Listed here are the change in volume per atom and maximum gap near the Fermi level of 7 chlorine-doped crystals, as obtained from r2SCAN+rVV10 calculations run in the unnamed plane-wave code.

```json
[
  {"crystal": "WMoSe4", "crystal structure": "P-6m2", "defect": "Cl-doped, cell of 24 atoms", "change in volume (%)": -0.954, "max. gap near the Fermi level (eV)": 0.682},
  {"crystal": "Te6Br2O11", "crystal structure": "Cmcm", "defect": "Cl-doped, cell of 38 atoms", "change in volume (%)": -0.824, "max. gap near the Fermi level (eV)": 3.162},
  {"crystal": "HfS2", "crystal structure": "CdI2 type", "defect": "Cl-doped, cell of 27 atoms", "change in volume (%)": -0.271, "max. gap near the Fermi level (eV)": 1.449},
  {"crystal": "Cd4Te3S", "crystal structure": "Pmm2", "defect": "Cl-doped, cell of 32 atoms", "change in volume (%)": -0.136, "max. gap near the Fermi level (eV)": 0.888},
  {"crystal": "WS2", "crystal structure": "R3m", "defect": "Cl-doped, cell of 48 atoms", "change in volume (%)": -0.001, "max. gap near the Fermi level (eV)": 1.080},
  {"crystal": "GeAs2Te4", "crystal structure": "R-3m", "defect": "Cl-doped, cell of 28 atoms", "change in volume (%)": 0.359, "max. gap near the Fermi level (eV)": 0.372},
  {"crystal": "ZrO2", "crystal structure": "I4_1/amd", "defect": "Cl-doped, cell of 30 atoms", "change in volume (%)": 2.580, "max. gap near the Fermi level (eV)": 4.310}
]
```

In this table, the maximum gap near the Fermi level and the change in volume per atom show no clear relation. The largest change in volume per atom in the table belongs to Cl-doped ZrO2, at 2.580 %. The smallest belongs to Cl-doped WMoSe4, at -0.954 %.